### Table of density of states near the Fermi level and substitution energy, point defects in crystals that contain gold

This table holds calculated density of states near the Fermi level and substitution energy for 15 point defects in crystals that contain gold. The method was PBEsol, and the program was Quantum ESPRESSO.

| crystal | crystal structure | defect | DOS within 0.4 eV of the Fermi level (states/eV per atom) | substitution energy (eV) |
|---|---|---|---|---|
| AuPd | P4/mmm | In-doped, cell of 32 atoms | 0.6 | -1.337 |
| AuSn | NiAs type | Pt-doped, cell of 32 atoms | 0.3 | -0.676 |
| AuPt3 | Cu3Au type | Cu-doped, cell of 32 atoms | 1.1 | -0.585 |
| ZnAu2SnTe4 | I-42m | In-doped, cell of 32 atoms | 0.3 | -0.478 |
| V3Au | Pm-3n | Ni-doped, cell of 32 atoms | 1.4 | -0.268 |
| Zn2AuPtGe2 | R3m | Si-doped, cell of 24 atoms | 0.4 | -0.086 |
| Ti6AuIr | Pm-3 | Pd-doped, cell of 32 atoms | 1.2 | 0.102 |
| AlGaAu | I-4m2 | In-doped, +4.5% biaxial strain in the (001) plane, cell of 24 atoms | 0.3 | 0.205 |
| Cu3Ag3Au2 | P4mm | Cd-doped, cell of 32 atoms | 0.3 | 0.223 |
| In3Au2Pd | Cmmm | Ag-doped, cell of 36 atoms | 0.4 | 0.308 |
| Cs4Au7Sn2 | R-3m | Ag-doped, cell of 26 atoms | 0.3 | 0.386 |
| LaAl3Au | I4mm | Zn-doped, cell of 25 atoms | 0.3 | 0.497 |
| CuAu2Sn3 | P-3m1 | As-doped, cell of 36 atoms | 0.3 | 0.578 |
| MnAuSb | half-Heusler | Fe-doped, cell of 24 atoms | 0.6 | 0.887 |
| TiAu2 | I4/mmm | Nb-doped, cell of 27 atoms | 0.7 | 1.210 |

Top of the range in substitution energy: Nb-doped TiAu2, 1.210 eV. Bottom: In-doped AuPd, -1.337 eV. In this set, the density of states near the Fermi level does not follow the substitution energy. The defects carry no charge. Atoms added or removed are exchanged with the pure elements.